Results for films with (100) faces: density of states near the Fermi level and work function

For 12 films with (100) faces, the density of states near the Fermi level and work function were calculated with PBE using PySCF 2.15.1, and the results are given below. These calculations start from structures relaxed with another method, PBEsol.

```
crystal,crystal structure,film,DOS within 0.2 eV of the Fermi level (states/eV per atom),work function (eV)
Pt2SiGe(100),Pmn2_1,3.6 Å,0.50,4.7
TaW(100),Cmmm,6.4 Å,1.54,4.0
WMo(100),Cmmm,6.3 Å,1.22,4.0
Pd2SiGe(100),Pmn2_1,3.4 Å,0.41,4.6
InSb(100),–,"8 Å, Sb at the surface",0.46,4.4
Pd4S(100),P-42_1c,7.7 Å,0.63,4.7
LiZr(100),P4/nmm,4.5 Å,1.06,3.3
Ag3Sb(100),Pmmn,7.2 Å,0.35,4.6
Pt2Si(100),I4/mmm,9.8 Å,0.42,5.3
LaRu2Si2(100),I4/mmm,6.3 Å,0.66,4.1
PtSi(100),–,"11 Å, Si at the surface",0.28,5.0
In3Bi2Sb(100),–,"8 Å, Bi at the surface",0.50,4.4
```

In this table, the density of states near the Fermi level tends to fall as the work function rises. Against this tendency, Pd4S(100) combines a larger work function than InSb(100) (4.7 eV against 4.4 eV) with a density of states near the Fermi level that is higher (0.63 states/eV per atom against 0.46 states/eV per atom). Of all entries, TaW(100) has the highest density of states near the Fermi level, 1.54 states/eV per atom, and PtSi(100) the lowest, 0.28 states/eV per atom. For the 5 crystals that contain silicon, the mean density of states near the Fermi level comes to 0.45 states/eV per atom. The remaining crystals average 0.82 states/eV per atom.